For 6 crystals of space group P-62m that contain fluorine the calculated lattice parameter c, volume per atom and refractive index are given below. The calculations used PBEsol and were run in the unnamed code.

```
crystal,c (Å),volume per atom (Å³),long-wavelength refractive index
SrF2,3.691,14.3,1.574
BaF2,3.940,17.3,1.627
ThRb2F6,3.816,17.1,1.554
CaF2,3.482,12.0,1.584
ThK2F6,3.799,15.7,1.540
ThNa2F6,3.800,13.1,1.549
```

Broadly, a larger lattice parameter c comes with a larger volume per atom in this table, although the pattern is not strict. Compare ThNa2F6 and SrF2: lattice parameter c 3.800 Å and 3.691 Å, volume per atom 13.1 Å³ and 14.3 Å³. Here the crystal with the larger lattice parameter c has the smaller volume per atom, against the trend.